### Computed distance to the site's neighbours, substitution energy and change in volume per atom for point defects in crystals that contain platinum

For 15 point defects in crystals that contain platinum, the distance to the site's neighbours, substitution energy and change in volume per atom come from calculations with PET-OMat-S in UPET. The table collects them.

```
crystal     crystal structure                                                             defect  mean distance to neighbours (Å)  substitution energy (eV)  change in volume (%)
NbPt4MoSi6                 Pm                                         Co-doped, cell of 24 atoms                            2.368                     0.855                −1.546
LiPt2Sn              P6_3/mmc                                         Ni-doped, cell of 32 atoms                            3.059                     1.410                −0.683
PtSi                     Pnma                                         Zn-doped, cell of 32 atoms                            2.685                     2.092                 0.200
TiPtGe           half-Heusler                                         Co-doped, cell of 24 atoms                            2.475                     0.718                −1.788
Pd2Pt                   P-3m1                                         Ru-doped, cell of 24 atoms                            2.757                     0.458                −0.575
Pt2Ge                   P-62m                                         Ni-doped, cell of 27 atoms                            2.802                     0.217                −1.087
PtTe                     R-3m  P-doped, +1% biaxial strain in the (0001) plane, cell of 28 atoms                            2.282                     0.159                 0.353
In2Pt            antifluorite                                         Co-doped, cell of 24 atoms                            2.701                     1.778                −1.204
CdPt3              Cu3Au type                                         La-doped, cell of 32 atoms                            2.939                    −2.213                 1.934
Co2PdPtSi4                 Pm                                         Au-doped, cell of 32 atoms                            2.652                     1.784                 2.257
PtS                  P4_2/mmc                                         Cl-doped, cell of 32 atoms                            2.411                     1.176                 0.473
PtSb2                    Pa-3                                         Co-doped, cell of 24 atoms                            2.584                     1.131                −1.853
AuPt                  WC type                                         Cu-doped, cell of 36 atoms                            2.819                    −0.406                −0.957
Pt                        fcc                                         Li-doped, cell of 27 atoms                            2.750                    −1.805                −0.962
GaPt5P                 P4/mmm                                         Ag-doped, cell of 28 atoms                            2.862                     1.671                 0.712
```

The largest change in volume per atom belongs to Au-doped Co2PdPtSi4, at 2.257 %. The smallest belongs to Co-doped PtSb2, at −1.853 %. In this table, the distance to the site's neighbours and the change in volume per atom show no clear relation.

We consider neutral defects only. Their energies assume that atoms are exchanged with the pure elements.